### Calculated substitution energy, distance to the site's neighbours and gap between filled and empty levels for point defects in crystals that contain strontium

Here are calculated values for 9 point defects in crystals that contain strontium, covering substitution energy, distance to the site's neighbours and gap between filled and empty levels, obtained with r2SCAN+D3(BJ) using the unnamed plane-wave code.

```
crystal    crystal structure                      defect  substitution energy (eV)  mean distance to neighbours (Å)  gap between filled and empty levels (eV)
SrO2                    Cmcm   K-doped, cell of 36 atoms                      4.08                           2.6492                                       0.0
SrTiO3                I4/mcm   N-doped, cell of 40 atoms                      5.58                           1.9542                                       0.0
Sr2ZrHfO6               I4/m   N-doped, cell of 30 atoms                      5.78                           2.1392                                       0.0
SrZrO3                  Pnma  In-doped, cell of 40 atoms                      8.04                           2.1385                                       0.0
Sr2TiO4               I4/mmm   W-doped, cell of 63 atoms                      4.13                           1.9396                                       0.1
SrBi2O6                P-31m  Se-doped, cell of 27 atoms                      2.34                           2.6265                                       0.8
SrCaTi2O6              I-42m  Ba-doped, cell of 40 atoms                      0.60                           2.7840                                       2.6
SrSiO3      cubic perovskite   S-doped, cell of 40 atoms                      5.71                           2.2382                                       3.1
SrMoO4                I4_1/a  Ba-doped, cell of 48 atoms                      0.28                           2.6864                                       4.2
```

There is a general tendency for the distance to the site's neighbours to be smaller where the substitution energy is higher, with some exceptions. This does not hold for N-doped Sr2ZrHfO6 and W-doped Sr2TiO4: the substitution energy of N-doped Sr2ZrHfO6 is higher (5.78 eV compared with 4.13 eV), but its distance to the site's neighbours is larger, 2.1392 Å against 1.9396 Å.

All defects here are neutral, with energies given for atoms exchanged with the pure elements.